### Crystals of space group I4/mmm: maximum zone-centre phonon frequency without LO shift and elastic constant C13

Calculated values (PET-MAD-S 1.6, UPET 0.3.1) of the maximum zone-centre phonon frequency without LO shift and elastic constant C13 are tabulated for 18 crystals of space group I4/mmm.

```
crystal     max. phonon at Γ, no LO shift (cm⁻¹)  C13 (GPa)
Ba3NiO4                                   591.17         39
Ta3NbC4                                   610.16         77
Hf3Nb2C5                                  630.62         83
Pt4Ru                                     217.21        189
Ba3Hf2Te7                                 166.73         28
Sc2AlN3                                   730.95        110
Li2SiN2                                  1312.15         35
Cd3Br4F2                                  509.08         12
KLi2BN2                                  1708.24         35
Nb4CN2                                    603.83        138
Hf4TaN5                                   563.63        101
Ti2Al12WMo                                419.05         38
Ag5Cl4F                                   220.67         39
BaGe2P2                                   185.47         25
TiAl3                                     345.09         42
V2Al                                      340.52         99
Sn5Te4S                                   151.22          8
Sr2ZnH6                                  1432.43         32
```

The maximum zone-centre phonon frequency without LO shift of KLi2BN2, 1708.24 cm⁻¹, is the highest maximum zone-centre phonon frequency without LO shift in the table. At the other end stands Sn5Te4S with 151.22 cm⁻¹. The maximum zone-centre phonon frequency without LO shift is of no clear help in judging the elastic constant C13 for these crystals. The 5 crystals that contain nitrogen have a mean maximum zone-centre phonon frequency without LO shift of 983.76 cm⁻¹, the others one of 447.65 cm⁻¹.